In the following table I have gathered the maximum atomic spin moment and work function of 8 films with (100) faces that contain ruthenium, which were obtained from PBEsol calculations carried out in Quantum ESPRESSO.

```
crystal        crystal structure                     film  max. spin moment of an atom (μB)  work function (eV)
AlCo3Ru2(100)                  –   9 Å, Al at the surface                             1.512                4.46
CoRuSiGe(100)               P2_1                    9.3 Å                             0.002                4.54
Co2Ru(100)                     –   9 Å, Co at the surface                             1.810                4.61
Mn2RuGe(100)                Ama2                    4.1 Å                             2.746                4.70
Co3RhRu2(100)                  –   9 Å, Rh at the surface                             1.597                4.81
Fe3CoRu(100)                   –  11 Å, Ru at the surface                             2.554                4.85
Co3IrRu2(100)                  –   9 Å, Ir at the surface                             1.607                5.14
TiRuO4(100)                 Cmmm                    6.5 Å                             0.014                5.75
```

Of all the crystals in the table, TiRuO4(100) has the largest work function at 5.75 eV, while AlCo3Ru2(100) has the smallest work function at 4.46 eV. Knowing the work function of a crystal in this table does not give a clear indication of its maximum atomic spin moment.